**Results for crystals that contain gallium: volume per atom and density**

The volume per atom and density shown here for 15 crystals that contain gallium come from PBE calculations run in the unnamed code. No calculation is needed for the mean atomic mass, since the formula fixes it.

```
crystal     structure  volume per atom (Å³)  mean atomic mass (u)  density (g/cm³)
GaRe2Sb3        P-6m2                 37.77                134.57            5.916
ScGaOs       P6_3/mmc                 16.63                101.64           10.149
GaBTe3           P4mm                 35.83                 92.67            4.295
GaBi2O3         P-4m2                 18.52                 89.28            8.005
Y2Ga            Pn-3m                 38.84                 82.51            3.527
GaSe4           P-3m1                 27.51                 77.12            4.655
Ga3As2N         I-4m2                 19.11                 62.17            5.402
Al3Ga2As5          P1                 23.61                 59.50            4.185
Ga3InP4         Pm-3m                 18.32                 55.99            5.075
GaO          P6_3/mmc                 14.46                 42.86            4.922
GaN             Fd-3m                 11.87                 41.87            5.857
GaC          wurtzite                 12.93                 40.87            5.249
GaB             Fd-3m                 12.77                 40.27            5.236
GaSi3      Cu3Au type                 15.69                 38.49            4.074
Sc2GaN3          P4mm                 12.91                 33.61            4.323
```

At 38.84 Å³, the volume per atom of Y2Ga is the largest volume per atom here. The smallest volume per atom is that of GaN, at 11.87 Å³. On the whole, a higher mean atomic mass goes along with a larger volume per atom in this table. ScGaOs and GaSe4 go against the trend. With 101.64 u against 77.12 u, ScGaOs has the higher mean atomic mass, yet its volume per atom of 16.63 Å³ is smaller than the 27.51 Å³ of GaSe4.